Each row is one of 7 crystals that contain scandium. The columns give the effective electron mass, band gap and effective hole mass. These were calculated in CP2K with PBE. The geometries used here were relaxed with another method, r2SCAN.

```
crystal             electron mass (mₑ)  band gap (eV)  hole mass (mₑ)
LaSc5Al2O12 (Cm)                   3.4          3.871            2.21
ScHf2TaO8 (I-4)                    1.8          3.801            1.70
YScBN3 (Pm)                        0.7          0.898            1.11
YSc2Al3N6 (Cm)                     0.5          1.048            0.81
YScGaN3 (Pm)                       0.4          0.996            0.58
LiScAg2Cl6 (Fm-3m)                 0.4          1.645            1.39
YScAlN3 (Pm)                       0.3          0.593            0.70
```

The effective hole mass and the band gap tend to rise together. A larger effective hole mass mostly goes with a larger band gap. Compare YScBN3 and YSc2Al3N6. YScBN3 has a larger effective hole mass, 1.11 mₑ against 0.81 mₑ. Yet its band gap is smaller, 0.898 eV against 1.048 eV. Consider YScBN3 1.11 mₑ, YScAlN3 0.70 mₑ, YScGaN3 0.58 mₑ. One element goes down a group from each crystal to the next. The effective hole mass falls every time. The largest value of the effective hole mass is 2.21 mₑ, for LaSc5Al2O12. The smallest is 0.58 mₑ, for YScGaN3. Split the table into the 4 crystals that contain yttrium and the rest. The mean effective hole mass is 0.80 mₑ for the first group and 1.77 mₑ for the second. The band gaps here use PBE. They are usually smaller than measured values.